Here are the electronic permittivity, shear modulus and Poisson's ratio I calculated for 10 crystals of three elements, using PBEsol as implemented in the unnamed plane-wave code.

```
crystal   structure  electronic relative permittivity  shear modulus (GPa)  Poisson's ratio
B4AsP3          R3m                             9.451                  153            0.140
Si3Ge3N8         Cc                             4.723                  107            0.271
Lu3NbO7        Cmcm                             5.181                   90            0.260
Y3NbO7         Cmcm                             4.994                   87            0.255
Si3Sn3N8         Cc                             5.456                   66            0.311
ThZr2O6        C2/m                             4.529                   56            0.323
Al4AsP3         R3m                             8.579                   44            0.274
Zn6Se5S        P31m                             7.026                   29            0.310
TiSiO4        F-43m                             2.598                   26            0.396
Pb2TeO5        C2/m                             5.131                   13            0.338
```

The shear modulus tends to move opposite to the Poisson's ratio, in the sense that crystals whose Poisson's ratio is higher mostly have a lower shear modulus. Not every pair fits, though. Si3Ge3N8 has a Poisson's ratio of 0.271 and Y3NbO7 one of 0.255, so Si3Ge3N8 is the one with the higher Poisson's ratio, and still its shear modulus of 107 GPa is higher than the 87 GPa of Y3NbO7. For Si3Ge3N8 and Al4AsP3 the Poisson's ratio is nearly the same, 0.271 against 0.274, whereas the shear modulus differs markedly, 107 GPa against 44 GPa.